# Table of effective electron mass and band gap for crystals of space group Pmm2 that contain oxygen

This exercise uses calculated data for 6 crystals of space group Pmm2 that contain oxygen. The table gives effective electron mass and band gap, obtained with LDA in VASP. Before these calculations, all structures had been relaxed with PBE.

| crystal | electron mass (mₑ) | band gap (eV) |
|---|---|---|
| TiSnPb2O6 | 0.64 | 1.80 |
| CaZr2SnO6 | 0.65 | 2.82 |
| ZrTiSn2O6 | 0.33 | 1.50 |
| NbPb2BiO6 | 0.54 | 1.46 |
| LaNbPb2O6 | 0.40 | 1.82 |
| BaZr2SnO6 | 0.76 | 2.82 |

- Compare any two crystals in the table. In most cases, the one with the larger effective electron mass also has the larger band gap.
- An example against the trend is TiSnPb2O6 compared with LaNbPb2O6. With 0.64 mₑ against 0.40 mₑ, TiSnPb2O6 has the larger effective electron mass. Its band gap, however, is smaller: 1.80 eV against 1.82 eV.
- For TiSnPb2O6 and CaZr2SnO6, the effective electron mass is almost the same, at 0.64 mₑ and 0.65 mₑ. The band gap is clearly different. It is 1.80 eV for TiSnPb2O6 and 2.82 eV for CaZr2SnO6.
- Some crystals here contain lead, namely 3 of them. Their band gap averages 1.69 eV. The rest average 2.38 eV.